Defect formation energy and gap between filled and empty levels in a set of point defects in crystals that contain nitrogen

The defect formation energy and gap between filled and empty levels shown below were not measured but calculated, with PBEsol in VASP, for 7 point defects in crystals that contain nitrogen.

```
crystal	crystal structure	defect	defect formation energy (eV)	gap between filled and empty levels (eV)
Sc3In2N5	R-3m	Sc-on-In antisite, cell of 30 atoms	-4.419	1.08
Si2GeN4	Cc	Si-on-Ge antisite, cell of 28 atoms	-2.436	3.41
B3P2N	Imm2	B-on-P antisite, cell of 30 atoms	2.258	0.17
LiH2N	I-4	H vacancy (site 2 of 2), cell of 31 atoms	2.598	0.53
AlIn2N3	Cm	N vacancy (site 2 of 6), cell of 35 atoms	2.830	0.00
Si2Ge3SnN8	R3m	N vacancy (next to 2 Ge and 2 Si), cell of 27 atoms	3.556	0.00
Sc3AlN4	Pmmm	Sc vacancy (site 1 of 2), +0.75% biaxial strain in the (100) plane, cell of 31 atoms	9.496	0.00
```

As a rule of thumb for this table, a higher defect formation energy mostly comes with a smaller gap between filled and empty levels, even if not every pair of crystals follows it. We should not expect the rule to hold for every pair. For the Si-on-Ge antisite in Si2GeN4 and the Sc-on-In antisite in Sc3In2N5, the defect formation energy values are -2.436 eV and -4.419 eV, so the Si-on-Ge antisite in Si2GeN4 has the higher one, but the gap between filled and empty levels values are 3.41 eV and 1.08 eV, and the gap between filled and empty levels of the Si-on-Ge antisite in Si2GeN4 is larger.